Calculated maximum shift of a host atom and density of states near the Fermi level for carbon vacancies in crystals that contain carbon

The table lists the maximum shift of a host atom and density of states near the Fermi level of 9 carbon vacancies in crystals that contain carbon, calculated with PBE in the unnamed plane-wave code.

```
crystal      crystal structure                                                                 defect  max. shift of a host atom (Å)  DOS within 0.4 eV of the Fermi level (states/eV per atom)
Si5GeC4                   Imm2                              C vacancy (site 2 of 2), cell of 29 atoms                          0.457                                                      0.105
Si3Ge3Sn2C2                 P1                             C vacancy (next to 1 Si), cell of 29 atoms                          0.453                                                      0.202
ZrHfAl4C5                  R3m                              C vacancy (site 1 of 5), cell of 32 atoms                          0.166                                                      0.151
Nb4PC2S                  P-6m2  C vacancy, +2.4% biaxial strain in the (0001) plane, cell of 31 atoms                          0.081                                                      0.395
Ti4Mo4C5                    Cm                              C vacancy (site 1 of 4), cell of 25 atoms                          0.073                                                      0.624
Ti8C5                     R-3m                              C vacancy (site 1 of 3), cell of 25 atoms                          0.064                                                      0.636
Ti2C                     Fd-3m                                            C vacancy, cell of 23 atoms                          0.048                                                      0.745
Ta7NbC8                   C2/m                              C vacancy (site 3 of 4), cell of 31 atoms                          0.047                                                      0.344
Nb2AlC                P6_3/mmc                                            C vacancy, cell of 31 atoms                          0.019                                                      0.439
```

As a tendency, the density of states near the Fermi level decreases as the maximum shift of a host atom increases, so crystals with a larger maximum shift of a host atom mostly show a lower density of states near the Fermi level. An exception is the C vacancy in Ti4Mo4C5, whose maximum shift of a host atom of 0.073 Å is larger than that of the C vacancy in Ta7NbC8 (0.047 Å), while its density of states near the Fermi level, 0.624 states/eV per atom, is higher than that of the C vacancy in Ta7NbC8, 0.344 states/eV per atom. Likewise, the C vacancy in Ti8C5 has a larger maximum shift of a host atom than the C vacancy in Nb2AlC (0.064 Å and 0.019 Å), while its density of states near the Fermi level is higher, with 0.636 states/eV per atom compared with 0.439 states/eV per atom.